### Results for films with (0001) faces: density of states near the Fermi level and work function

For 12 films with (0001) faces I calculated the density of states near the Fermi level and work function with PBEsol, using VASP. The results are in the table.

```
crystal          crystal structure                     film  DOS within 0.2 eV of the Fermi level (states/eV per atom)  work function (eV)
Ti(0001)                       hcp                   13.7 Å                                                       1.46                 4.5
Rh(0001)                       hcp                    8.7 Å                                                       1.93                 5.4
Ga10In3C2(0001)                  –  12 Å, In at the surface                                                       0.33                 3.6
Fe3Mo(0001)               P6_3/mmc                    4.0 Å                                                       1.51                 5.0
MgCd3(0001)                      –  10 Å, Mg at the surface                                                       0.37                 4.1
Ti11Nb2(0001)                    –  12 Å, Nb at the surface                                                       1.04                 3.4
Pr(0001)                       hcp                    5.6 Å                                                       6.24                 3.5
Cu(0001)                       hcp                   12.5 Å                                                       0.33                 5.0
FeCo(0001)                       –   8 Å, Fe at the surface                                                       1.26                 5.1
Zr(0001)                    P6/mmm                   14.5 Å                                                       1.10                 3.5
Zr3Hf3Al2(0001)                  –  10 Å, Hf at the surface                                                       1.45                 4.3
Ag(0001)                      R-3m                    4.7 Å                                                       0.29                 4.5
```

The smallest work function belonged to Ti11Nb2(0001) (3.4 eV) and the largest work function to Rh(0001) (5.4 eV). Plotting the work function against the density of states near the Fermi level for these crystals gave no clear pattern.